**Shear modulus and Debye temperature: values for crystals that contain potassium**

Calculations with PET-OMat-S+D3(BJ) in UPET supplied the shear modulus and Debye temperature shown below for 14 crystals that contain potassium. The column of mean atomic mass is fixed by the formula of each crystal and is not a computed result.

```
crystal,structure,mean atomic mass (u),shear modulus (GPa),elastic Debye temperature (K)
KBaI3,R-3,111.4,2.32,72.66
K8SnPbI12,P2/m,98.2,6.63,123.86
K4SnI6,Pbam,94.2,6.63,126.38
K2SnBr6,Fm-3m,75.1,7.20,142.82
KHgSb,P6_3/mmc,120.5,14.98,162.61
K8Se3S,Pm-3m,48.5,6.96,177.86
K4SeS,P4/mmm,44.6,8.27,201.39
K8SeS3,Pm-3m,40.7,8.58,213.38
K2NiCl4,P4/mmm,39.8,10.62,229.97
KCdP,P4/nmm,60.8,18.70,243.75
KLaBrN,R3m,68.0,20.83,244.14
K2MgSnF6,C2/m,33.5,19.92,315.24
K2MgFeF6,C2/m,27.2,30.12,419.14
K4Mg3NiF12,Im-3m,25.8,45.10,519.73
```

A higher shear modulus generally goes with a higher Debye temperature in this table, with some exceptions. One exception is KHgSb: its shear modulus of 14.98 GPa is higher than the 8.27 GPa of K4SeS, but its Debye temperature, 162.61 K, is lower than that of K4SeS, 201.39 K.

At one end of the range stands K4Mg3NiF12, with a Debye temperature of 519.73 K. At the other stands KBaI3, with 72.66 K. Averaged over the 3 crystals that contain magnesium, the Debye temperature is 418.04 K. The remaining crystals average 176.26 K.

Whether every one of these crystals can actually be made is not shown by such calculations. Some are known only on paper.